The table that follows gathers 9 crystals of three elements together with their minimum optical phonon frequency and maximum zone-centre phonon frequency without LO shift. The values are not measured but calculated, with MACE-MPA-0 as implemented in MACE 0.3.16. The mean atomic mass is derived from the formula of each crystal and not from the calculations.

```
crystal            min. optical phonon at Γ (cm⁻¹)  mean atomic mass (u)  max. phonon at Γ, no LO shift (cm⁻¹)
Ni2PtSi (Pmma)                                 -71                  85.1                                   305
GeSn5N8 (Pm)                                   -50                  55.6                                   736
LuYO3 (P3m1)                                   111                  62.4                                   493
ScAuS2 (R-3m)                                   85                  76.5                                   401
NbGeO4 (P2/c)                                  -70                  38.3                                   579
La2SbTe3 (P4/nmm)                              -71                 130.4                                   151
Ni3Se2S (Cmcm)                                 -56                  61.0                                   327
La2Al8Ni (P4/mmm)                               63                  50.2                                   342
LiGaO2 (P6_3/mmc)                             -196                  27.2                                   864
```

No crystal in the table exceeds LuYO3 in minimum optical phonon frequency (111 cm⁻¹), and none falls below LiGaO2 (-196 cm⁻¹). I have looked for a pattern linking minimum optical phonon frequency and mean atomic mass in these data and found none that is clear.

A negative frequency in the table below is my shorthand for an imaginary one, and its presence tells us that this form of the structure is unstable.